# Table of minimum direct gaps for crystals of four elements

None of the numbers below were measured. The minimum direct gaps of these 13 crystals of four elements were calculated with LDA in GPAW 26.7.0. The crystal structures were relaxed beforehand with PBEsol, a different method from the one used for these values. One property here is not a result of the calculations at all: the mean atomic mass follows from the formula alone.

```
crystal    structure  mean atomic mass (u)  minimum direct gap (eV)
Na2NbVO6       Fm-3m                    29                    0.522
K2NbVO6        Fm-3m                    32                    0.524
NbPb2SbO6       Amm2                    73                    0.843
CsLaSn2O6      I-42m                    61                    0.967
TaPb2BiO6       Pmm2                    90                    1.564
Hf2SiGeO8       P2/m                    49                    1.657
CaZn2SeS2       Imm2                    52                    1.675
TiSiSn2O8       Cmm2                    37                    1.809
Sr2TaBiO6       C2/m                    66                    2.411
LaAlBi2O6         R3                    68                    2.783
Sr2ZrTiO6       Pmm2                    41                    2.843
BaSrHf2O6       Amm2                    68                    3.767
K3NaS2O8       P-3m1                    24                    5.428
```

Of all the crystals here, K3NaS2O8 has the largest minimum direct gap (5.428 eV) and Na2NbVO6 the smallest (0.522 eV). In this table, mean atomic mass and minimum direct gap show no clear connection. Split the table in two. The 3 crystals that contain niobium average 0.630 eV in minimum direct gap, the others 2.490 eV.